**Calculated work function and density of states near the Fermi level of films with (001) faces that contain carbon**

The following table gives calculated values of the work function and density of states near the Fermi level for 10 films with (001) faces that contain carbon. All calculations were carried out with PBE in Quantum ESPRESSO. The crystal structures had been relaxed beforehand with PBEsol.

```
crystal	crystal structure	film	work function (eV)	DOS within 0.2 eV of the Fermi level (states/eV per atom)
Zr2Ti3C5(001)	–	11 Å, Zr at the surface	3.51	0.220
Sr2AuC(001)	Cmcm	12.5 Å	2.90	0.880
Ti7C2N5(001)	C2/m	13.2 Å	2.97	0.340
TaC(001)	rock salt	8.9 Å	3.46	0.303
Ta2NbC3(001)	I4/mmm	20.0 Å	3.73	0.303
TiC(001)	–	11 Å, Ti at the surface	4.56	0.158
Ti3V2C5(001)	–	11 Å, V at the surface	4.21	0.300
Ti3Nb2C5(001)	–	11 Å, Nb at the surface	3.48	0.226
Hf2TiC3(001)	Immm	19.1 Å	3.41	0.242
Co2C(001)	Pnnm	11.4 Å	5.13	1.224
```

No clear relation between the work function and the density of states near the Fermi level appeared in this table. Averaged over the 6 crystals that contain titanium, the density of states near the Fermi level came to 0.248 states/eV per atom, against 0.677 states/eV per atom for the remaining crystals.